Listed below are 13 crystals that contain zinc together with their density, formation energy, band gap and mean nearest-neighbour distance, as obtained from calculations with BEEF-vdW in VASP.

| crystal | structure | density (g/cm³) | formation energy (eV/atom) | band gap (eV) | mean nearest-neighbour distance (Å) |
|---|---|---|---|---|---|
| Zr5ZnPb3 | P6_3/mcm | 9.4 | −0.2740 | 0.00 | 2.91 |
| ZnGeO3 | R3c | 6.2 | −1.4971 | 1.36 | 1.92 |
| La2ZnSi | Amm2 | 5.8 | −0.5191 | 0.00 | 2.89 |
| ZnCu2PbSe2S2 | Fmm2 | 5.5 | −0.3663 | 0.00 | 2.42 |
| Zn2TeSe | I-42d | 5.2 | −0.5876 | 0.97 | 2.56 |
| Zn6SeS5 | C2/m | 5.0 | −0.5170 | 0.00 | 2.53 |
| ZnCu2SnSe2S2 | Fmm2 | 4.9 | −0.4459 | 0.00 | 2.40 |
| MgZn7Si4 | P-43m | 4.6 | 0.1040 | 0.00 | 2.58 |
| MgZnTeSe | Cc | 4.3 | −0.8236 | 1.67 | 2.59 |
| ZnCdC2N4 | R-3m | 4.3 | 0.0348 | 2.25 | 1.51 |
| ZnCN2 | R-3m | 3.9 | −0.0216 | 2.15 | 1.48 |
| ZnS | P4_2/mnm | 3.8 | −0.8315 | 2.22 | 2.34 |
| MgZn3C4N8 | R-3m | 3.5 | −0.1905 | 2.06 | 1.48 |

Ordering the crystals by density shows that the band gap mostly runs the other way. Those with a higher density usually have a smaller band gap. The trend does not hold for all pairs. The density of ZnGeO3 is higher than that of ZnCu2SnSe2S2 (6.2 g/cm³ against 4.9 g/cm³), but its band gap is larger (1.36 eV against 0.00 eV). The comparison between Zn2TeSe and MgZn7Si4 yields an additional exception, since Zn2TeSe combines the higher density (5.2 g/cm³ versus 4.6 g/cm³) with a band gap that is larger than that of MgZn7Si4 (0.97 eV versus 0.00 eV). A comparison of group means shows that the 3 crystals that contain carbon average 2.15 eV in band gap, and the others 0.62 eV.